Values of defect formation energy and maximum shift of a host atom are given for 10 copper interstitials. All were obtained from PBE calculations performed with the unnamed plane-wave code.

| crystal | crystal structure | defect | defect formation energy (eV) | max. shift of a host atom (Å) |
|---|---|---|---|---|
| YSc5In2N8 | R3m | Cu interstitial, cell of 49 atoms | 4.396 | 0.4 |
| AlCuSnO4 | Imma | Cu interstitial, cell of 29 atoms | 2.122 | 0.5 |
| NiSb2O4 | P4_2/mbc | Cu interstitial, cell of 29 atoms | 2.018 | 0.2 |
| InCuSe2 | I-42d | Cu interstitial, cell of 33 atoms | 1.628 | 0.2 |
| CuAsS | Pnma | Cu interstitial, cell of 25 atoms | 1.616 | 0.1 |
| InAgSe2 | I-42d | Cu interstitial, cell of 33 atoms | 1.330 | 0.2 |
| InCu7O4 | C2/m | Cu interstitial, cell of 25 atoms | 1.316 | 1.3 |
| GaBi | zinc blende | Cu interstitial, cell of 33 atoms | 1.089 | 0.1 |
| Ga3InSb3As | Amm2 | Cu interstitial, cell of 33 atoms | 1.070 | 0.2 |
| TaSi3Ge2C2 | Pm | Cu interstitial, cell of 33 atoms | 0.113 | 0.6 |

Among the crystals listed, the maximum shift of a host atom gives no clear indication of the defect formation energy. Of the crystals listed, the Cu interstitial in YSc5In2N8 has the highest defect formation energy (4.396 eV) and the Cu interstitial in TaSi3Ge2C2 the lowest (0.113 eV). The defects considered are neutral. Their energies are given with respect to exchange of atoms with the pure elements.